## A survey of density of states near the Fermi level and volume per atom in crystals of two elements

The following table gathers calculated values of the density of states near the Fermi level and volume per atom for 12 crystals of two elements. All of them come from LDA calculations carried out in GPAW.

\begin{tabular}{lrr}
\hline
crystal & DOS within 0.2 eV of the Fermi level (states/eV per atom) & volume per atom (Å³) \\
\hline
CoS (rock salt) & 1.2 & 11.8 \\
GaNi3 (Cu3Au type) & 1.0 & 10.7 \\
Hf2Ti7 (Amm2) & 0.9 & 17.0 \\
Au2Cl3 (R-3c) & 0.9 & 21.4 \\
GaNi3 (Fm-3m) & 0.7 & 10.7 \\
GaBi (CsCl type) & 0.5 & 23.7 \\
AlW (P4/mmm) & 0.5 & 14.8 \\
VB2 (P6/mmm) & 0.4 & 7.5 \\
Al3Ga2 (Immm) & 0.4 & 16.3 \\
Al2Pd (antifluorite) & 0.4 & 16.6 \\
NiGe (Pnma) & 0.3 & 12.7 \\
ZrH2 (I4/mmm) & 0.2 & 8.7 \\
\hline
\end{tabular}

The volume per atom spans a range from 7.5 Å³ for VB2 to 23.7 Å³ for GaBi. No clear connection between the volume per atom and the density of states near the Fermi level emerges from these data.